### Crystals of four elements: minimum direct gap and effective electron mass

Here are 13 crystals of four elements, each with its minimum direct gap and effective electron mass. The numbers come from calculations with PBE+D3, run in SIESTA.

```
crystal      structure  minimum direct gap (eV)  electron mass (mₑ)
Ba3In2Se3O3       Imm2                    0.356                0.33
Cd5HgSe4S2        P3m1                    0.401                0.06
Zn2GaAgO4         P2/m                    0.763                0.35
Cd5SnSe4S2        P3m1                    0.811                0.15
Al2BAsP2         I-4m2                    0.841                0.34
ZnCd5Se4S2        P3m1                    0.847                0.10
Cd6TeSeS4           R3                    0.886                0.11
Ba3In2S3O3        Imm2                    0.910                0.42
MgZnPI            P3m1                    0.962                0.21
Mg3HgTeS3           Cm                    1.140                0.17
MgZnCd2Se4      P222_1                    1.310                0.11
MgZnSn2O6           R3                    1.773                0.22
BaCaCl2F2          R3m                    5.985                0.53
```

The effective electron mass spans a range from 0.06 mₑ for Cd5HgSe4S2 to 0.53 mₑ for BaCaCl2F2. In this table, the effective electron mass and the minimum direct gap show no clear relation. On average, the effective electron mass is 0.43 mₑ for the 3 crystals that contain barium. For the rest, it is 0.18 mₑ.